**Crystals of space group P-4m2 that contain carbon: Fermi velocity, density of states near the Fermi level, lattice parameter a and formation energy**

Listed here are 7 crystals of space group P-4m2 that contain carbon with their Fermi velocity, density of states near the Fermi level, lattice parameter a and formation energy, as calculated with r2SCAN in the unnamed code.

\begin{tabular}{lrrrr}
\hline
crystal & mean Fermi velocity (×10⁵ m/s) & DOS within 0.2 eV of the Fermi level (states/eV per atom) & a (Å) & formation energy (eV/atom) \\
\hline
VWC2 & 3.8 & 0.59 & 3.249 & 0.159 \\
WGeC2 & 5.6 & 0.47 & 3.255 & 0.679 \\
TiWC2 & 5.2 & 0.40 & 3.306 & -0.079 \\
TaNbC2 & 6.6 & 0.38 & 3.411 & -0.202 \\
TiTaC2 & 5.8 & 0.33 & 3.373 & -0.357 \\
ZrTaC2 & 6.0 & 0.33 & 3.483 & -0.380 \\
GePb2C & 4.4 & 0.27 & 4.082 & 0.958 \\
\hline
\end{tabular}

On the whole, the formation energy is lower where the Fermi velocity is higher. The formation energy of WGeC2 is higher than that of VWC2 (0.679 eV/atom against 0.159 eV/atom), even though WGeC2 has the higher Fermi velocity (5.6 ×10⁵ m/s against 3.8 ×10⁵ m/s). Among the crystals that contain tantalum, 3 in all, the formation energy averages -0.313 eV/atom. The remaining crystals average 0.429 eV/atom.